The following table gives the calculated density, linear thermal expansion coefficient at 300 K, heat capacity at 300 K and elastic constant C11 of 8 crystals that contain bromine. The calculations were carried out with PET-OMAD-S in UPET.

\begin{tabular}{lrrrrr}
\hline
crystal & structure & density (g/cm³) & linear thermal expansion at 300 K (×10⁻⁶/K) & isobaric heat capacity at 300 K (J/(K·mol of atoms)) & C11 (GPa) \\
\hline
K2PtBr4 & P4/mmm & 4.2 & 50.7 & 25.88 & 27.09 \\
CsBr & rock salt & 3.8 & 39.6 & 26.19 & 28.61 \\
CsBr & CsCl type & 4.6 & 52.0 & 27.35 & 30.14 \\
LiBr & rock salt & 3.6 & 38.7 & 24.99 & 53.88 \\
SrBr2 & fluorite & 4.2 & 27.7 & 25.77 & 61.08 \\
Ba2CuBrO2 & R-3m & 4.9 & 12.6 & 22.79 & 67.58 \\
SrBrF & P4/nmm & 4.9 & 24.4 & 24.48 & 82.96 \\
LuBi2BrO4 & P4/mmm & 9.1 & 17.7 & 22.29 & 185.53 \\
\hline
\end{tabular}

Of all entries, the elastic constant C11 of LuBi2BrO4 is the highest, with 185.53 GPa. The elastic constant C11 of K2PtBr4 is the lowest, with 27.09 GPa. The elastic constant C11 and the linear thermal expansion coefficient at 300 K are broadly related in the opposite sense, a higher elastic constant C11 usually going with a smaller linear thermal expansion coefficient at 300 K. The tendency does not hold for CsBr (CsCl type) and K2PtBr4. Here CsBr (CsCl type) has the higher elastic constant C11 (30.14 GPa, against 27.09 GPa for K2PtBr4), but its linear thermal expansion coefficient at 300 K, 52.0 ×10⁻⁶/K, is larger than the 50.7 ×10⁻⁶/K found for K2PtBr4.